Results for crystals of space group I4mm that contain aluminium: density and Poisson's ratio

Calculated values of density and Poisson's ratio follow for 12 crystals of space group I4mm that contain aluminium. Method: PET-OMat-S. Program: UPET.

| crystal | density (g/cm³) | Poisson's ratio |
|---|---|---|
| AlCuRu | 8.0 | 0.3530 |
| BaAl3Cu | 4.2 | 0.2508 |
| MnAl4FeMo6 | 7.5 | 0.3085 |
| TiAlCu | 5.3 | 0.2887 |
| ScAlGaN3 | 5.1 | 0.2234 |
| YVAl6 | 3.6 | 0.2262 |
| AlNiAg | 7.6 | 0.3443 |
| AlNiCu | 6.8 | 0.3774 |
| Al3InCo2Ni2 | 7.0 | 0.3245 |
| AlIn3Co2Ni2 | 8.6 | 0.3720 |
| AlCoNi | 6.9 | 0.3316 |
| AlNiPt | 11.8 | 0.3451 |

A higher density tends to go with a higher Poisson's ratio, though not in every case. Not every pair follows the tendency. AlNiAg has a higher density than AlNiCu (7.6 g/cm³ and 6.8 g/cm³), but its Poisson's ratio is lower (0.3443 and 0.3774). MnAl4FeMo6 is another exception. It has the higher density (7.5 g/cm³ against 6.9 g/cm³ for AlCoNi), yet its Poisson's ratio is lower, at 0.3085 against 0.3316. Of the crystals listed, AlNiPt has the highest density (11.8 g/cm³). The lowest belongs to YVAl6 (3.6 g/cm³).